The following table covers 11 crystals of three elements and gives their minimum direct gaps as calculated with RPBE in GPAW 26.7.0. Before these runs, PBEsol relaxes each crystal structure. The formula alone sets the mean atomic mass, so this column is not a calculated result.

| crystal | minimum direct gap (eV) | mean atomic mass (u) |
|---|---|---|
| AlIn2N3 (P3m1) | 0.381 | 49.8 |
| Ga2InN3 (P3m1) | 0.533 | 49.4 |
| GaIn2P3 (Imm2) | 1.038 | 65.4 |
| ZnSnO3 (R3c) | 1.258 | 46.4 |
| CdPbTe2 (R3m) | 1.502 | 143.7 |
| CsPbBr3 (I4/mcm) | 1.792 | 116.0 |
| MgCdSe2 (I-42d) | 1.797 | 73.7 |
| CsBr2Cl (P4/mmm) | 1.821 | 82.0 |
| HfSi3O8 (P2/m) | 1.944 | 32.6 |
| TaO2F (P4/mmm) | 2.581 | 58.0 |
| PbZrO3 (P4mm) | 2.720 | 69.3 |

The mean atomic mass gives no useful indication of the minimum direct gap here.